Here are 8 films that contain chromium. For each one the table gives the work function and net spin moment per atom. These are calculated values, from r2SCAN runs in the unnamed plane-wave code. The geometries come from an earlier relaxation with PBEsol.

| crystal | crystal structure | film | work function (eV) | net moment per atom (μB) |
|---|---|---|---|---|
| ZrTi3CrN5(110) | I4mm | 8.6 Å | 2.7 | 0.283 |
| Li10V3Cr2Al5O20(100) | – | 10 Å, Cr at the surface | 3.6 | 0.300 |
| Nb4CrN5(001) | I4/mmm | 11.0 Å | 3.1 | 0.317 |
| Ti3Cr2N5(100) | C2/m | 17.0 Å | 3.7 | 0.346 |
| CrCoSi2(001) | P2_1 | 4.5 Å | 4.1 | 0.831 |
| Mn2CrFePd2Si2(110) | – | 8 Å, Cr at the surface | 4.4 | 1.686 |
| CrTe(11-20) | NiAs type | 6.1 Å | 4.3 | 2.000 |
| MnCrNiPd(110) | – | 8 Å, Cr at the surface | 4.4 | 2.234 |

On the whole, a crystal with a larger net spin moment per atom also has a larger work function. This is a tendency, not a law. Nb4CrN5(001) is an exception. Its net spin moment per atom is larger than that of Li10V3Cr2Al5O20(100) (0.317 μB against 0.300 μB). Yet its work function is smaller: 3.1 eV against 3.6 eV. For the 3 crystals that contain nitrogen, the net spin moment per atom averages 0.315 μB. For all the others it averages 1.410 μB. Of all the crystals here, MnCrNiPd(110) has the largest net spin moment per atom: 2.234 μB. At the other end sits ZrTi3CrN5(110), with 0.283 μB.